The volume per atom, net spin moment per atom and formation energy of 14 crystals that contain chromium were determined by PBE+U calculations in VASP 6.6.1 and are presented below. The mean atomic mass is fixed by the chemical formula and therefore does not depend on the calculations.

| crystal | structure | mean atomic mass (u) | volume per atom (Å³) | net moment per atom (μB) | formation energy (eV/atom) |
|---|---|---|---|---|---|
| SrNb2Cr2O9 | Cmc2_1 | 37.24 | 13.4 | 0.43 | -2.79 |
| VCrTlO4 | Pmmn | 53.04 | 14.8 | 0.00 | -2.11 |
| Sr4HfCr3O12 | Cmmm | 43.85 | 12.3 | 0.10 | -2.87 |
| CrAgPd2O4 | C2/c | 54.59 | 13.4 | 0.13 | -0.98 |
| NaNbCrO5 | C2/c | 30.99 | 13.8 | 0.25 | -2.46 |
| BaSr2CrO5 | I4/mcm | 49.40 | 16.0 | 0.22 | -2.84 |
| YZnCr3O8 | P3m1 | 33.71 | 12.0 | 0.54 | -2.39 |
| EuCrAl3 | P6_3/mmc | 56.98 | 19.6 | 0.00 | -0.06 |
| Ca3CrCoO6 | R-3c | 29.74 | 11.9 | 0.09 | -2.62 |
| Na2CrP2O8 | Pba2 | 22.15 | 13.7 | 0.15 | -2.45 |
| Cr2SO6 | P4_2/mnm | 25.78 | 9.3 | 0.00 | -1.78 |
| Ti2Cr2O7 | C2/m | 28.34 | 12.6 | 0.00 | -2.74 |
| Na4CrAuO5 | Cmcm | 38.27 | 13.7 | 0.27 | -1.63 |
| Sr2CrAlO5 | Ima2 | 37.13 | 13.3 | 0.00 | -3.07 |

No consistent trend connects the net spin moment per atom with the volume per atom in the present data.